Tabulated density of states near the Fermi level and volume per atom of crystals of space group Pmm2 that contain germanium

This table collects the density of states near the Fermi level and volume per atom of 11 crystals of space group Pmm2 that contain germanium. Each value was calculated in GPAW 26.7.0 with LDA.

| crystal | DOS within 0.2 eV of the Fermi level (states/eV per atom) | volume per atom (Å³) |
|---|---|---|
| SiGeSn2 | 0.06 | 26.820 |
| Si3GeC4 | 0.18 | 10.824 |
| Ge3SnPb4 | 0.20 | 31.713 |
| GeSiC2 | 0.27 | 11.389 |
| ZrHfSiGe | 0.38 | 17.517 |
| ZrTiSiGe | 0.40 | 16.272 |
| ZrTaSiGe | 0.46 | 16.707 |
| ZrNbSiGe | 0.48 | 16.707 |
| ZrTaGe2 | 0.49 | 17.239 |
| ZrVSiGe | 0.56 | 15.588 |
| TiVGe2 | 0.62 | 14.444 |

Knowing the density of states near the Fermi level of a crystal in this table gives no clear indication of its volume per atom. The volume per atom ranges from 10.824 Å³ for Si3GeC4 to 31.713 Å³ for Ge3SnPb4.